The following table gives defect formation energy, density of states near the Fermi level and maximum shift of a host atom for 11 point defects in crystals that contain germanium. The values were obtained with PBEsol, as implemented in GPAW 26.7.0.

| crystal | crystal structure | defect | defect formation energy (eV) | DOS within 0.4 eV of the Fermi level (states/eV per atom) | max. shift of a host atom (Å) |
|---|---|---|---|---|---|
| Ge | Ia-3 | Ar interstitial, cell of 33 atoms | 3.2 | 0.273 | 1.548 |
| Si4GeSn2C5 | Cm | Si vacancy (site 4 of 4), cell of 23 atoms | 5.4 | 0.198 | 0.973 |
| Si4GeSn3 | R3m | Si vacancy (site 3 of 4), cell of 31 atoms | 1.4 | 0.182 | 0.446 |
| Si2Ge3C | P3m1 | O interstitial, cell of 25 atoms | -3.4 | 0.118 | 0.421 |
| W2MoSi3Ge3 | Cm | Ge vacancy (next to 2 Ge, 2 Mo, 3 Si and 3 W), cell of 26 atoms | 2.1 | 0.346 | 0.224 |
| SiGe5Sn2 | R3m | Ge-on-Sn antisite (next to 1 Ge and 3 Sn), cell of 32 atoms | -0.3 | 0.127 | 0.162 |
| Sr2Al2GaGe | Pmm2 | Ge vacancy, cell of 23 atoms | 2.5 | 0.516 | 0.153 |
| SnGeSiC | P3m1 | Sn-on-Ge antisite, cell of 36 atoms | 1.0 | 0.113 | 0.147 |
| Ge3Sn | P-4m2 | Ge interstitial, cell of 33 atoms | 2.5 | 0.259 | 0.115 |
| Ge5C | P3m1 | He interstitial, cell of 25 atoms | 0.8 | 0.121 | 0.064 |
| Mo3Ge | Pm-3n | Ge vacancy, cell of 31 atoms | 3.2 | 0.502 | 0.052 |

Crystals with a higher density of states near the Fermi level mostly have a higher defect formation energy as well. The Ge vacancy in Sr2Al2GaGe does not follow this tendency: its density of states near the Fermi level is higher than that of the Si vacancy in Si4GeSn2C5 (0.516 states/eV per atom compared with 0.198 states/eV per atom), yet its defect formation energy is lower (2.5 eV compared with 5.4 eV). Of the crystals listed, the Si vacancy in Si4GeSn2C5 has the highest defect formation energy (5.4 eV) and the O interstitial in Si2Ge3C the lowest (-3.4 eV).

Defect energies are for neutral defects, with atoms exchanged against the pure elements.